Here we collect calculated mean nearest-neighbour distance and bulk modulus for 14 crystals of space group P-31m. The calculations used MACE-MPA-0 and were run in MACE 0.3.16.

| crystal | mean nearest-neighbour distance (Å) | bulk modulus (GPa) |
|---|---|---|
| HfMo5N6 | 2.1945 | 374.4 |
| Ni2Ir7 | 2.6650 | 353.0 |
| Mo2N | 2.1046 | 290.5 |
| W2N | 2.1221 | 280.9 |
| HfTi5N6 | 2.1648 | 270.5 |
| Cr2N | 1.9212 | 265.0 |
| Nb6CN2 | 2.1792 | 252.4 |
| HgAs2O6 | 1.9304 | 130.5 |
| LiGaPb2O6 | 2.0874 | 129.7 |
| Zr10SiSb6As | 2.8415 | 127.0 |
| SrAs2O6 | 1.9445 | 110.0 |
| Mn2N | 1.9419 | 101.3 |
| MgNi5Te6 | 2.6878 | 80.8 |
| LaCrTeO6 | 2.0315 | 72.0 |

- Of all the crystals listed, Zr10SiSb6As has the largest mean nearest-neighbour distance, at 2.8415 Å. The smallest value belongs to Cr2N, at 1.9212 Å.
- The mean nearest-neighbour distance and the bulk modulus do not appear to be related in any clear way for these crystals.
- For Cr2N 1.9212 Å, Mo2N 2.1046 Å, W2N 2.1221 Å, where one element moves down its group and the rest is unchanged, the mean nearest-neighbour distance increases with each step.